Computed density and mean nearest-neighbour distance of crystals of four elements

The density and mean nearest-neighbour distance given here for 13 crystals of four elements came from PET-MAD-S 1.6 calculations run in UPET. Unlike the other columns, the mean atomic mass came directly from the formula of each crystal.

```
crystal      structure  mean atomic mass (u)  density (g/cm³)  mean nearest-neighbour distance (Å)
CdAu2SiSe4         I-4                 106.3            7.024                                2.422
Mg2HgTe2Se       I-4m2                  97.2            5.091                                2.711
LuMgCuAs2         P3m1                  82.5            6.905                                2.580
Cu2ZnSnSe4         I-4                  78.4            5.614                                2.442
CaTa3Pb2O9      P4/mmm                  76.1            9.605                                2.169
Nb2Al3CuRu4       Amm2                  73.5            8.486                                2.589
AlIn4As2P3          Cm                  72.9            4.714                                2.531
Ga4Sb2PN           R3m                  70.9            5.331                                2.307
AlIn3P2N2         Amm2                  57.7            5.112                                2.194
HfTi2Nb2N5        R-3m                  53.0            8.393                                2.162
Al3Ga2As3P2        R3m                  50.7            3.853                                2.405
Al3SbPN             Cm                  41.3            3.713                                2.121
ZnAlGaO4           R3m                  32.3            5.214                                1.924
```

- In most pairs of crystals, the one with the larger mean nearest-neighbour distance also had the higher mean atomic mass.
- Not every pair followed it. Nb2Al3CuRu4 had a larger mean nearest-neighbour distance than CdAu2SiSe4 (2.589 Å against 2.422 Å), but a mean atomic mass of 73.5 u, which was lower than the 106.3 u of CdAu2SiSe4.
- Of all entries, Mg2HgTe2Se had the largest mean nearest-neighbour distance, at 2.711 Å, and ZnAlGaO4 the smallest, at 1.924 Å.
- A close match in mean nearest-neighbour distance (2.422 Å for CdAu2SiSe4, 2.405 Å for Al3Ga2As3P2) did not carry over to the mean atomic mass, which was 106.3 u and 50.7 u respectively.